## Table of crystals of space group I4_1/amd with their computed volume per atom and density

For 16 crystals of space group I4_1/amd we calculated the volume per atom and density with PW91 in SIESTA, and the table collects the results. Unlike the other columns, the mean atomic mass is fixed by the formula alone.

```
crystal  volume per atom (Å³)  mean atomic mass (u)  density (g/cm³)
BaAg2O2                  19.4                 77.01             6.60
TaBiO4                   16.2                 75.65             7.75
HfO2                     14.3                 70.16             8.17
LiBiO2                   14.0                 61.98             7.34
LiLuO2                   12.2                 53.48             7.29
HfSiO4                   11.0                 45.10             6.79
YAsO4                    13.6                 37.97             4.63
BaNa4N2                  22.4                 36.76             2.72
SnSiO4                   11.2                 35.13             5.20
YVO4                     13.6                 33.97             4.15
YPO4                     12.2                 30.65             4.17
ZrSiO4                   11.2                 30.55             4.53
Si                       15.7                 28.09             2.98
Al                       19.5                 26.98             2.29
TiO2                     11.7                 26.62             3.79
SiO2                      8.9                 20.03             3.73
```

The density spans from 2.29 g/cm³ for Al up to 8.17 g/cm³ for HfO2. As a rough pattern, crystals with a higher density also tend to have a higher mean atomic mass, though not every pair follows it. ZrSiO4 and BaNa4N2 go against the trend. ZrSiO4 has the higher density of the two (4.53 g/cm³ versus 2.72 g/cm³), but its mean atomic mass of 30.55 u is lower than the 36.76 u we get for BaNa4N2. Here BaNa4N2 has heavier atoms than ZrSiO4 and is still less dense. The explanation is the volume: each atom of BaNa4N2 takes 22.4 Å³, each atom of ZrSiO4 only 11.2 Å³. Density is mean atomic mass divided by volume per atom, so nothing else is needed. For the 13 crystals that contain oxygen, the density averages 5.70 g/cm³, compared with 2.66 g/cm³ for the remaining ones.